**Table of formation energy and volume per atom for crystals that contain zirconium**

The following table contains calculated values: the formation energy and volume per atom of 10 crystals that contain zirconium, obtained with r2SCAN+rVV10 in VASP.

```
crystal     structure  formation energy (eV/atom)  volume per atom (Å³)
Zr2HfTiO8       I-42m                     -3.7603                 10.90
ZrHfTiGeO8       P222                     -3.2924                 10.26
ZrHfGe2O8        P422                     -2.9074                 10.17
ZrHfN2         P4/mmm                     -2.0673                 11.72
ZrSeS            P3m1                     -1.7189                 24.25
Zr3HfS8         P-4m2                     -1.6414                 20.48
ZrTeSe          P-3m1                     -1.3075                 28.36
ZrPtSe4          C2/m                     -0.9057                 23.98
ZrMoTe2Se2         Pm                     -0.7272                 25.04
ZrNb3Al2C2       P3m1                     -0.6329                 15.19
```

The volume per atom is largest for ZrTeSe, at 28.36 Å³, and smallest for ZrHfGe2O8, at 10.17 Å³. A tendency can be seen in the table: a higher formation energy mostly comes with a larger volume per atom. An exception is ZrNb3Al2C2. Its formation energy of -0.6329 eV/atom exceeds the -1.7189 eV/atom of ZrSeS, but its volume per atom, 15.19 Å³, is smaller than that of ZrSeS, 24.25 Å³.